The substitution energy and distance to the site's neighbours of point defects in crystals that contain tellurium from calculation

For 10 point defects in crystals that contain tellurium, the substitution energy and distance to the site's neighbours were computed at the PBE level with GPAW 26.7.0. The values are given in the table.

\begin{tabular}{lrrrr}
\hline
crystal & crystal structure & defect & substitution energy (eV) & mean distance to neighbours (Å) \\
\hline
Al2TeSe & – & Pb-doped, sheet, cell of 36 atoms & 1.642 & 2.933 \\
Ga7Te10 & R32 & Si-doped, cell of 34 atoms & 1.563 & 2.597 \\
Zn6TeS5 & Cm & Ga-doped, cell of 24 atoms & 1.227 & 2.535 \\
BiSbTe2Se & – & As-doped, sheet, cell of 20 atoms & 1.123 & 3.044 \\
PtTe2 & – & V-doped, sheet, cell of 36 atoms & 1.005 & 2.754 \\
ZnHgTeSe & Pmm2 & As-doped, cell of 32 atoms & 0.987 & 2.518 \\
GaCuTeS & I2\_12\_12\_1 & Cl-doped, cell of 32 atoms & 0.724 & 2.893 \\
SrAlGaTe4 & I222 & La-doped, cell of 28 atoms & 0.426 & 3.418 \\
Ga3Te4 & Fd-3m & Sn-doped, cell of 28 atoms & 0.143 & 3.060 \\
TeS3 & Im-3m & P-doped, cell of 32 atoms & -0.299 & 2.501 \\
\hline
\end{tabular}

Of the crystals listed, La-doped SrAlGaTe4 had the largest distance to the site's neighbours (3.418 Å) and P-doped TeS3 the smallest (2.501 Å). We found no systematic connection between the substitution energy and the distance to the site's neighbours here. The mean distance to the site's neighbours was 2.992 Å among the 4 crystals that contain gallium and 2.714 Å among the others.

All defects were neutral. Defect energies were calculated with the pure elements as the source and sink of exchanged atoms.